### Computed density of states near the Fermi level and change in volume per atom of point defects in crystals that contain titanium

For 7 point defects in crystals that contain titanium, the density of states near the Fermi level and change in volume per atom were computed with the unnamed plane-wave code using HSE03. The values are collected in the table below.

```
crystal	crystal structure	defect	DOS within 0.4 eV of the Fermi level (states/eV per atom)	change in volume (%)
TiSi2	Fddd	6.25% Mg	0.3	0.84
Ti3AlC	Pm-3m	Pb-doped, cell of 40 atoms	0.5	0.78
TiRu	CsCl type	25% Mn	0.3	-1.06
Ti2In5	P4/mbm	Zr-doped, cell of 28 atoms	0.5	1.34
Ti2AlC	P6_3/mmc	S-doped, cell of 32 atoms	0.4	2.00
TiN	rock salt	6.25% Pd	0.4	1.78
Zr3Ti3SiGe2	P-62m	Bi-doped, cell of 54 atoms	0.5	1.09
```

Across these crystals, density of states near the Fermi level and change in volume per atom appear to vary independently of one another. No crystal in the table exceeds S-doped Ti2AlC in change in volume per atom (2.00 %), and none falls below TiRu with 25% Mn (−1.06 %).